Crystals that contain strontium: computed maximum zone-centre phonon frequency without LO shift and density

For 11 crystals that contain strontium, maximum zone-centre phonon frequency without LO shift and density were calculated with r2SCAN in VASP. The table sums up what came out.

```
crystal                    max. phonon at Γ, no LO shift (cm⁻¹)  density (g/cm³)
SrTl (CsCl type)                                          90.66              7.2
SrIn (CsCl type)                                         111.09              5.0
SrPdTe (I4_1md)                                          169.21              6.5
SrAlGe (P-6m2)                                           360.51              4.1
SrAl4 (I4/mmm)                                           369.62              2.9
SrTiO3 (cubic perovskite)                                539.70              5.1
Sr2VO4 (I4/mmm)                                          574.06              5.2
SrZrN2 (R-3m)                                            598.35              5.9
Sr2HfO4 (I4/mmm)                                         623.13              6.5
SrRu2O6 (P-31m)                                          666.01              5.2
Sr2TiNbO6 (P4/mmm)                                       738.16              5.4
```

Knowing the density of a crystal here tells you little about its maximum zone-centre phonon frequency without LO shift.